For 6 crystals that contain scandium we calculated the band gaps with HSEsol, using VASP 6.6.1. The results are collected in the table below. Before these calculations, all structures had been relaxed with HSE06. The mean atomic mass in the table is not a calculated result. It follows directly from the formula.

\begin{tabular}{lrr}
\hline
crystal & band gap (eV) & mean atomic mass (u) \\
\hline
Sc2GeTe4 (I-4m2) & 0.77 & 96 \\
ScAgSeS (R3m) & 2.04 & 66 \\
SrSc2HfO6 (P4/mmm) & 2.81 & 45 \\
YSc2InN4 (P2/m) & 1.78 & 44 \\
SrSc2ZrO6 (P4/mmm) & 2.53 & 36 \\
SrSc2TiO6 (P4/mmm) & 0.89 & 32 \\
\hline
\end{tabular}

The largest band gap in the table belongs to SrSc2HfO6, and the smallest band gap belongs to Sc2GeTe4. No clear trend links mean atomic mass to band gap in this set of crystals. Take SrSc2TiO6 0.89 eV, SrSc2ZrO6 2.53 eV, SrSc2HfO6 2.81 eV. Here one element steps down its group each time, and the band gap goes up every time.